# Crystals of space group Pm that contain sulfur and their band gap, density and volume per atom

The table lists 13 crystals of space group Pm that contain sulfur. For each, it gives the band gap, density and volume per atom. All values were calculated with PBEsol in VASP 6.6.1.

| crystal | band gap (eV) | density (g/cm³) | volume per atom (Å³) |
|---|---|---|---|
| MgZn7S8 | 2.22 | 3.90 | 19.67 |
| Mg3HgSeS3 | 1.31 | 3.87 | 24.04 |
| MgMnCd2S4 | 0.91 | 3.86 | 23.23 |
| Zr3HfS8 | 0.90 | 5.00 | 19.62 |
| Mg3Cd3Te4S2 | 0.78 | 4.52 | 30.12 |
| Cd4Se3S | 0.60 | 5.45 | 27.35 |
| In4TeS3 | 0.41 | 5.62 | 25.24 |
| Pb4SeS3 | 0.17 | 7.87 | 26.47 |
| TaWTe3S | 0.00 | 8.99 | 24.00 |
| Hg4Se3S | 0.00 | 7.91 | 28.13 |
| Sn4Te3S | 0.00 | 6.24 | 29.57 |
| Zn2Hg4Te3SeS2 | 0.00 | 7.18 | 28.13 |
| Sn2TeSeS2 | 0.00 | 5.44 | 25.84 |

The band gap tends to go against the density. Crystals whose density is higher mostly have a band gap that is smaller. Not every pair fits. Pb4SeS3 has the higher density, 7.87 g/cm³ compared with 5.44 g/cm³ for Sn2TeSeS2. Its band gap, 0.17 eV, is larger than the 0.00 eV of Sn2TeSeS2.

MgZn7S8 and MgMnCd2S4 break the tendency too. MgZn7S8 has the higher density, with 3.90 g/cm³ against 3.86 g/cm³. Yet its band gap is larger. It is 2.22 eV, against 0.91 eV for MgMnCd2S4. TaWTe3S has the highest density in the table, at 8.99 g/cm³. MgMnCd2S4 has the lowest, at 3.86 g/cm³. With PBEsol, calculated band gaps tend to fall below measured values.